Values of volumes per atom for a set of crystals that contain phosphorus

This table gives the volumes per atom of 15 crystals that contain phosphorus. The figures were calculated, using AM05 within VASP. The mean atomic mass is not a calculated result. It follows directly from the formula.

```
crystal              volume per atom (Å³)  mean atomic mass (u)
TaNbP4 (Cm)                          15.5                  66.3
Ga2AsP (P-4m2)                       21.4                  61.3
B4AsP2N (Amm2)                       10.6                  24.3
LiZr2PO6 (P4/mmm)                    13.3                  31.6
CaMgPI (R3m)                         26.4                  55.6
AlInP2 (R-3m)                        18.1                  50.9
GaB2PN2 (I-4m2)                       9.5                  25.1
AlGaPN (Pmm2)                        15.1                  35.4
Li2LaYCu4P4 (P-3m1)                  15.0                  51.6
Al2PN (P3m1)                         14.9                  24.7
CdP2 (Pna2_1)                        23.0                  58.1
BaPbP (P-6m2)                        31.4                 125.2
Al4In4Sb3AsP4 (R3m)                  26.5                  70.7
Sc2PC2 (I4/mmm)                      12.4                  29.0
LaPbP (P-6m2)                        26.2                 125.7
```

Which crystal has the largest volume per atom? It is BaPbP, at 31.4 Å³. The smallest belongs to GaB2PN2, at 9.5 Å³. The mean atomic mass and the volume per atom tend to rise together in this table. A crystal with a higher mean atomic mass will most often have a larger volume per atom. A few may break the pattern. Not every pair follows the trend. For TaNbP4 the mean atomic mass is 66.3 u and the volume per atom is 15.5 Å³. For CaMgPI they are 55.6 u and 26.4 Å³. So TaNbP4 has the higher mean atomic mass, but its volume per atom is smaller. Look at the 4 crystals that contain nitrogen. On average their volume per atom is 12.5 Å³. For all the others it is 20.8 Å³.